Table of volume per atom and density for crystals of space group Pmm2

Below are the volume per atom and density of 11 crystals of space group Pmm2. All values were calculated with PET-OMat-S using UPET.

\begin{tabular}{lrr}
\hline
crystal & volume per atom (Å³) & density (g/cm³) \\
\hline
MnFeCo6 & 10.7 & 8.98 \\
V2GeSnH2 & 11.7 & 6.99 \\
Mn4Fe3CoPt4 & 13.3 & 12.73 \\
Ni2PtSi2Ge & 13.3 & 9.15 \\
Al5Cu3 & 14.3 & 4.73 \\
FeAg3 & 16.5 & 9.52 \\
ZrHfSiGeS2 & 17.3 & 6.96 \\
Zn4SeS3 & 21.0 & 4.31 \\
GeSnPbC & 24.5 & 6.96 \\
AlInAsP & 24.8 & 4.14 \\
SrCdPCl & 27.2 & 4.07 \\
\hline
\end{tabular}

The highest density in the table belongs to Mn4Fe3CoPt4 (12.73 g/cm³), the lowest to SrCdPCl (4.07 g/cm³). Crystals with a larger volume per atom mostly have a lower density. Not every pair follows this. For FeAg3, the volume per atom is larger than for V2GeSnH2 (16.5 Å³ against 11.7 Å³), but the density is higher (9.52 g/cm³ against 6.99 g/cm³). Heavier atoms explain why FeAg3 is denser than V2GeSnH2 even with a larger volume per atom. Its mean atomic mass is 94.86 u, compared with 49.21 u for V2GeSnH2, and density is mean atomic mass divided by volume per atom. Another such case involves Mn4Fe3CoPt4 and MnFeCo6. Although the volume per atom of Mn4Fe3CoPt4 (13.3 Å³) is larger than that of MnFeCo6 (10.7 Å³), the density of Mn4Fe3CoPt4 is higher, at 12.73 g/cm³ compared with 8.98 g/cm³. Density is the mean atomic mass divided by the volume per atom. For Mn4Fe3CoPt4, the mean atomic mass of 102.21 u against 58.05 u for MnFeCo6 more than makes up for its larger volume per atom, which is why Mn4Fe3CoPt4 is the denser crystal. Of the crystals in the table, 3 contain iron. Their mean density is 10.41 g/cm³, while the remaining ones average 5.91 g/cm³.